# Comparing volume per atom, density and density of states near the Fermi level across crystals of space group Pmmn that contain silver

I calculated the volume per atom, density and density of states near the Fermi level of 7 crystals of space group Pmmn that contain silver with r2SCAN. The program used was VASP. The results are collected in the table. The mean atomic mass follows from the formula alone. No calculation was needed for it.

| crystal | volume per atom (Å³) | density (g/cm³) | DOS within 0.2 eV of the Fermi level (states/eV per atom) | mean atomic mass (u) |
|---|---|---|---|---|
| AlAg | 16.31 | 6.9 | 0.21 | 67.43 |
| Cu3Ag | 12.99 | 9.5 | 0.32 | 74.63 |
| AlAg3 | 16.63 | 8.8 | 0.30 | 87.65 |
| CuAg2Sn | 17.31 | 9.5 | 0.27 | 99.50 |
| Ag2PdSn | 17.73 | 10.3 | 0.35 | 110.22 |
| Ag3Sn | 18.85 | 9.7 | 0.26 | 110.58 |
| AgAu3 | 17.55 | 16.5 | 0.31 | 174.69 |

Crystals with a higher mean atomic mass tend to have a higher density as well. This is a general trend and not a strict rule. Comparing AlAg3 and Cu3Ag shows an exception. The mean atomic mass is higher for AlAg3 (87.65 u) than for Cu3Ag (74.63 u). The density, however, is lower for AlAg3 (8.8 g/cm³) than for Cu3Ag (9.5 g/cm³). Density is the mean atomic mass over the volume per atom. For AlAg3, the mean atomic mass is higher than for Cu3Ag. However, each atom of AlAg3 occupies 16.63 Å³, while each atom of Cu3Ag occupies only 12.99 Å³. This extra room makes AlAg3 the less dense of the two. AgAu3 has a density of 16.5 g/cm³. This is the highest density in the table. AlAg has the lowest density, at 6.9 g/cm³.